Notes on mean nearest-neighbour distance and surface energy of films with (110) faces

I ran MACE-MPA-0 calculations in MACE for 11 films with (110) faces and collected their mean nearest-neighbour distance and surface energy in the table below.

\begin{tabular}{lrrrr}
\hline
crystal & crystal structure & film & mean nearest-neighbour distance (Å) & surface energy (J/m²) \\
\hline
TiO2(110) & rutile & 13.0 Å & 1.88 & 0.3 \\
ZnO(110) & rock salt & 13.8 Å & 2.11 & 1.4 \\
TaNb2CN2(110) & I4mm & 8.8 Å & 2.13 & 1.3 \\
BeSiAs2(110) & I-42d & 7.5 Å & 2.27 & 0.8 \\
TiAlCoNi(110) & P4mm & 4.2 Å & 2.38 & 1.7 \\
AlNi(110) & CsCl type & 12.3 Å & 2.47 & 1.6 \\
TiMoSi4(110) & F222 & 6.1 Å & 2.48 & 2.3 \\
Cu(110) & fcc & 7.6 Å & 2.49 & 1.5 \\
AlIr(110) & CsCl type & 10.5 Å & 2.56 & 1.9 \\
InAs(110) & zinc blende & 12.9 Å & 2.66 & 0.5 \\
MgAgSb(110) & half-Heusler & 9.2 Å & 2.80 & 0.5 \\
\hline
\end{tabular}

The mean nearest-neighbour distance ranges from 1.88 Å for TiO2(110) to 2.80 Å for MgAgSb(110). The mean nearest-neighbour distance and the surface energy do not appear to be related in any clear way here.